Below are the densities of states near the Fermi level of 8 crystals that contain nitrogen. They were calculated, not measured. The method was RPBE, and the program was VASP. The crystal structures had been relaxed with PBE before these calculations. The column of mean atomic mass was not calculated. It is derived from each formula.

```
crystal	structure	mean atomic mass (u)	DOS within 0.2 eV of the Fermi level (states/eV per atom)
Ti2N	rutile	36.58	0.50
HfMoN2	P-6m2	75.61	0.45
Ti2NbN3	Immm	38.44	0.43
Co3N	P6_322	47.70	1.22
ScN	rock salt	29.48	0.02
NbN	WC type	53.46	0.11
TiWN2	P-3m1	64.93	0.22
VMoN2	P-6m2	43.73	0.62
```

No crystal in the table exceeds the density of states near the Fermi level of Co3N, which is 1.22 states/eV per atom. None falls below that of ScN, which is 0.02 states/eV per atom. In this table, the mean atomic mass does not follow the density of states near the Fermi level in any clear way.